## Calculated density of states near the Fermi level and net spin moment per atom of crystals that contain cobalt

For 7 crystals that contain cobalt, the table gives the density of states near the Fermi level and net spin moment per atom as calculated with rSCAN in Quantum ESPRESSO. All crystal structures were relaxed beforehand with PBE.

```
crystal             DOS within 0.2 eV of the Fermi level (states/eV per atom)  net moment per atom (μB)
CoSi (CsCl type)                                                        0.273                     0.449
TiCo (CsCl type)                                                        0.560                     0.427
Hf2CoNi3Si4 (C222)                                                      0.411                     0.140
CoRuH3 (Cmcm)                                                           0.514                     0.543
CoPt (CsCl type)                                                        0.801                     1.260
ZrCoH3 (Cmcm)                                                           0.300                     0.269
FeCo (CsCl type)                                                        0.249                     2.440
```

In the table, the largest net spin moment per atom belongs to FeCo (2.440 μB) and the smallest net spin moment per atom to Hf2CoNi3Si4 (0.140 μB). In this set, the net spin moment per atom does not follow the density of states near the Fermi level in any clear way.